## Distance to the site's neighbours, substitution energy and maximum gap near the Fermi level of aluminium-doped crystals

The table lists the distance to the site's neighbours, substitution energy and maximum gap near the Fermi level of 14 aluminium-doped crystals, calculated with r2SCAN in VASP.

```
crystal      crystal structure                      defect  mean distance to neighbours (Å)  substitution energy (eV)  max. gap near the Fermi level (eV)
C                      diamond  Al-doped, cell of 54 atoms                           1.7795                      7.66                               3.440
YAuO2                 P6_3/mmc  Al-doped, cell of 32 atoms                           1.9903                      2.90                               2.197
NaH                  rock salt  Al-doped, cell of 32 atoms                           2.5058                      2.53                               1.859
SiC                     P6_3mc  Al-doped, cell of 32 atoms                           1.9734                      1.68                               2.439
Y2ScGaN4                  R-3m  Al-doped, cell of 32 atoms                           2.2057                      1.62                               1.215
Si4SnC5                     Cm  Al-doped, cell of 30 atoms                           1.9997                      1.26                               1.400
CdTe               zinc blende  Al-doped, cell of 32 atoms                           2.6788                      1.20                               1.112
Zn2CdSe3                  P3m1  Al-doped, cell of 24 atoms                           2.4594                      0.98                               1.136
ZnGeAs2                  I-42d  Al-doped, cell of 32 atoms                           2.4734                      0.39                               0.531
CdZnS2                   P-4m2  Al-doped, cell of 32 atoms                           2.2918                      0.35                               1.972
Si5Ge9                     R3m  Al-doped, cell of 42 atoms                           2.4423                      0.34                               0.383
Si3Sn                    P-4m2  Al-doped, cell of 32 atoms                           2.4432                      0.12                               0.366
Ga3AgAs2Se2              P-4m2  Al-doped, cell of 32 atoms                           2.4336                     -0.57                               0.500
HfGe5N8                    I-4  Al-doped, cell of 28 atoms                           1.9087                     -1.64                               2.224
```

- At the upper end of the range of distance to the site's neighbours lies Al-doped CdTe with 2.6788 Å. At the lower end lies Al-doped C with 1.7795 Å.
- In general, a larger distance to the site's neighbours goes with a smaller maximum gap near the Fermi level in this table, although the relation does not hold for every pair.
- An exception to this tendency is Al-doped NaH: its distance to the site's neighbours is larger than that of Al-doped Ga3AgAs2Se2 (2.5058 Å against 2.4336 Å), yet its maximum gap near the Fermi level is larger (1.859 eV against 0.500 eV).
- A mean distance to the site's neighbours of 1.9175 Å is obtained for the 3 crystals that contain carbon, compared with 2.3485 Å for the others.